Table of density of states near the Fermi level, mean nearest-neighbour distance and band gap for single layers that contain bromine

The table lists the density of states near the Fermi level, mean nearest-neighbour distance and band gap of 10 single layers that contain bromine, calculated with LDA in CP2K 2026.2.

| crystal | DOS within 0.2 eV of the Fermi level (states/eV per atom) | mean nearest-neighbour distance (Å) | band gap (eV) |
|---|---|---|---|
| ZnFePBr | 0.5 | 2.3575 | 0.00 |
| Hg2PBr | 0.1 | 2.5342 | 0.00 |
| LaBr2 | 1.3 | 2.9983 | 0.00 |
| NiSBr | 0.6 | 2.2652 | 0.00 |
| FeNiPBr | 0.6 | 2.1791 | 0.00 |
| ZrTiBr2 | 0.6 | 2.6526 | 0.00 |
| CdFePBr | 0.5 | 2.4411 | 0.00 |
| FeCoPBr | 0.6 | 2.1696 | 0.00 |
| ZrTiBi2Br2 | 0.6 | 2.6984 | 0.00 |
| MnFePBr | 0.7 | 2.2813 | 0.00 |

No clear link between the mean nearest-neighbour distance and the density of states near the Fermi level can be seen here. The mean nearest-neighbour distance ranges from 2.1696 Å for FeCoPBr to 2.9983 Å for LaBr2.